**Ruthenium-doped crystals compared by gap between filled and empty levels and change in volume per atom**

Using r2SCAN in VASP, gap between filled and empty levels and change in volume per atom were calculated for 15 ruthenium-doped crystals, and the table gives the results.

| crystal | crystal structure | defect | gap between filled and empty levels (eV) | change in volume (%) |
|---|---|---|---|---|
| HfCoBi | half-Heusler | Ru-doped, cell of 24 atoms | 0.00 | 1.822 |
| Re2MoSe4 | P1 | Ru-doped, cell of 28 atoms | 0.27 | 0.004 |
| InN | wurtzite | Ru-doped, cell of 48 atoms | 0.00 | -0.374 |
| GaCuSe2 | I-42d | Ru-doped, cell of 32 atoms | 0.00 | -0.435 |
| GaInP2 | Cm | Ru-doped, cell of 32 atoms | 0.03 | -0.572 |
| PbTe | rock salt | Ru-doped, cell of 32 atoms | 0.52 | -1.971 |
| CoSb3 | Im-3 | Ru-doped, cell of 32 atoms | 0.00 | 1.333 |
| AlGa2In2P5 | R3m | Ru-doped, cell of 30 atoms | 0.00 | -0.563 |
| MgRh2O4 | spinel | Ru-doped, cell of 28 atoms | 0.54 | 0.156 |
| YVO4 | I4_1/amd | Ru-doped, cell of 36 atoms | 0.34 | 0.955 |
| In2AsP | R3m | Ru-doped, cell of 28 atoms | 0.00 | -1.691 |
| InSb | zinc blende | Ru-doped, cell of 32 atoms | 0.00 | -2.006 |
| GaSb | zinc blende | Ru-doped, cell of 32 atoms | 0.00 | -0.492 |
| KNbO3 | R3m | Ru-doped, cell of 35 atoms | 1.34 | -1.646 |
| Cu2O | Pn-3m | Ru-doped, cell of 24 atoms | 0.06 | 0.975 |

With 1.822 %, Ru-doped HfCoBi has the largest change in volume per atom in the table, while Ru-doped InSb has the smallest, -2.006 %. Across the table, the change in volume per atom and the gap between filled and empty levels vary without a clear connection.